Calculated outward shift of the neighbours, maximum gap near the Fermi level and maximum shift of a host atom of oxygen vacancies

Using the unnamed code at the PBEsol level, we have calculated the outward shift of the neighbours, maximum gap near the Fermi level and maximum shift of a host atom of 8 oxygen vacancies. The results are collected in the table below.

```json
[
  {"crystal": "MgSb2O6", "crystal structure": "P4_2/mnm", "defect": "O vacancy (site 2 of 2), cell of 35 atoms", "mean outward shift of neighbours (Å)": -0.01, "max. gap near the Fermi level (eV)": 0.540, "max. shift of a host atom (Å)": 0.090},
  {"crystal": "GaCuO2", "crystal structure": "Pna2_1", "defect": "O vacancy (site 1 of 2), cell of 31 atoms", "mean outward shift of neighbours (Å)": -0.25, "max. gap near the Fermi level (eV)": 0.598, "max. shift of a host atom (Å)": 0.933},
  {"crystal": "In2O3", "crystal structure": "Ia-3", "defect": "O vacancy, cell of 39 atoms", "mean outward shift of neighbours (Å)": 0.00, "max. gap near the Fermi level (eV)": 0.827, "max. shift of a host atom (Å)": 0.101},
  {"crystal": "Ba2CuO2F", "crystal structure": "R-3m", "defect": "O vacancy, cell of 41 atoms", "mean outward shift of neighbours (Å)": -0.15, "max. gap near the Fermi level (eV)": 1.244, "max. shift of a host atom (Å)": 0.180},
  {"crystal": "HfO2", "crystal structure": "P2_1/c", "defect": "O vacancy (4-fold site), cell of 23 atoms", "mean outward shift of neighbours (Å)": 0.00, "max. gap near the Fermi level (eV)": 2.182, "max. shift of a host atom (Å)": 0.048},
  {"crystal": "SrTiO3", "crystal structure": "I4/mcm", "defect": "O vacancy (6-fold site), cell of 39 atoms", "mean outward shift of neighbours (Å)": 0.14, "max. gap near the Fermi level (eV)": 2.237, "max. shift of a host atom (Å)": 0.161},
  {"crystal": "Zr3GeO8", "crystal structure": "I-42m", "defect": "O vacancy (3-fold site), cell of 47 atoms", "mean outward shift of neighbours (Å)": -0.03, "max. gap near the Fermi level (eV)": 2.634, "max. shift of a host atom (Å)": 0.153},
  {"crystal": "GeO2", "crystal structure": "P3_221", "defect": "O vacancy, cell of 26 atoms", "mean outward shift of neighbours (Å)": -0.26, "max. gap near the Fermi level (eV)": 3.393, "max. shift of a host atom (Å)": 0.340}
]
```

In broad terms, the outward shift of the neighbours tends to be smaller where the maximum shift of a host atom is larger. One exception is the O vacancy in SrTiO3 relative to the O vacancy in MgSb2O6. The maximum shift of a host atom is 0.161 Å for the O vacancy in SrTiO3 and 0.090 Å for the O vacancy in MgSb2O6, but the outward shift of the neighbours of the O vacancy in SrTiO3, 0.14 Å, is larger than the -0.01 Å of the O vacancy in MgSb2O6. Of the crystals considered, the O vacancy in GaCuO2 has the largest maximum shift of a host atom, at 0.933 Å, whereas the O vacancy in HfO2 has the smallest, at 0.048 Å.